**Minimum optical phonon frequency, maximum zone-centre phonon frequency without LO shift and elastic constant C11 for crystals of space group P4/mmm**

Below are the minimum optical phonon frequency, maximum zone-centre phonon frequency without LO shift and elastic constant C11 of 14 crystals of space group P4/mmm. These were computed, not measured. We used CHGNet 0.3.0 as run in the chgnet package. The mean atomic mass in the table followed directly from each formula.

| crystal | mean atomic mass (u) | min. optical phonon at Γ (cm⁻¹) | max. phonon at Γ, no LO shift (cm⁻¹) | C11 (GPa) |
|---|---|---|---|---|
| CrSO6 | 23 | −597 | 1144 | 347 |
| NbPbNO2 | 69 | −398 | 457 | 276 |
| VPbNO2 | 61 | −392 | 438 | 229 |
| CrReO6 | 42 | −380 | 726 | 448 |
| Ba2VFeO6 | 48 | −272 | 577 | 210 |
| PbSbNO2 | 75 | −272 | 555 | 259 |
| CoSnPF | 57 | −252 | 251 | 43 |
| Sr2TiCoO6 | 38 | −209 | 604 | 167 |
| WMoO6 | 47 | −196 | 1031 | 322 |
| Ba2NbFeO6 | 52 | −142 | 644 | 248 |
| Re2MoO9 | 51 | −123 | 607 | 510 |
| BaHfSO2 | 76 | −96 | 341 | 226 |
| Ba2TaFeO6 | 61 | −28 | 616 | 257 |
| FeNi | 57 | 129 | 155 | 163 |

Elastic constant C11 and maximum zone-centre phonon frequency without LO shift tended to rise together. A higher elastic constant C11 usually came with a higher maximum zone-centre phonon frequency without LO shift. Compare NbPbNO2 with Sr2TiCoO6. The elastic constant C11 of NbPbNO2 was 276 GPa, that of Sr2TiCoO6 was 167 GPa. The maximum zone-centre phonon frequency without LO shift came to 457 cm⁻¹ and 604 cm⁻¹. So the maximum zone-centre phonon frequency without LO shift of NbPbNO2 was lower, against the tendency. Re2MoO9 was another exception. Its elastic constant C11 was higher than that of WMoO6 (510 GPa against 322 GPa). Yet its maximum zone-centre phonon frequency without LO shift was lower than that of WMoO6 (607 cm⁻¹ against 1031 cm⁻¹). We followed one group downward: Ba2VFeO6 210 GPa, Ba2NbFeO6 248 GPa, Ba2TaFeO6 257 GPa. The elastic constant C11 grew at each step. Of all the crystals, Re2MoO9 reached the highest elastic constant C11: 510 GPa. CoSnPF had the lowest elastic constant C11: 43 GPa. The table listed imaginary frequencies as negative numbers. So each negative entry pointed to an instability. The structure was not stable in this form.